### Table of ionisation energy, electron affinity and band gap for films with (100) faces that contain oxygen

For 11 films with (100) faces that contain oxygen, the ionisation energy, electron affinity and band gap were calculated with LDA using SIESTA. The results are given in the table. Structural relaxation was carried out beforehand with PBEsol.

```
crystal,crystal structure,film,ionisation energy (eV),electron affinity (eV),band gap (eV)
WO3(100),P4/ncc,7.9 Å,8.625,6.864,1.76
GeO2(100),rutile,4.4 Å,8.766,6.257,2.51
Zr3S2O4(100),–,"8 Å, S at the surface",6.527,5.315,1.21
TaNO(100),C2/m,6.2 Å,7.524,5.270,2.25
SiO2(100),Pna2_1,12.7 Å,7.240,4.930,2.31
Li3SbO4(100),I4/mmm,10.4 Å,6.091,4.510,1.58
LiMnPO4(100),I-4,9.7 Å,5.723,4.404,1.32
MgSiO3(100),C2/m,20.7 Å,6.781,3.658,3.12
YAlO3(100),Pnma,10.7 Å,6.584,3.027,3.56
Li3Al2GaO6(100),C2/m,13.0 Å,5.336,2.904,2.43
YScO3(100),C2/m,5.8 Å,5.878,2.023,3.85
```

With some exceptions, the crystals with a higher ionisation energy are also those with a larger electron affinity. Although the ionisation energy of SiO2(100) (7.240 eV) is higher than that of Zr3S2O4(100) (6.527 eV), the electron affinity of SiO2(100) (4.930 eV) is smaller than that of Zr3S2O4(100) (5.315 eV). With 6.864 eV, the electron affinity of WO3(100) is the largest in the set. With 2.023 eV, that of YScO3(100) is the smallest. A similar ionisation energy does not imply a similar electron affinity, as seen for Zr3S2O4(100) (6.527 eV, 5.315 eV) and YAlO3(100) (6.584 eV, 3.027 eV).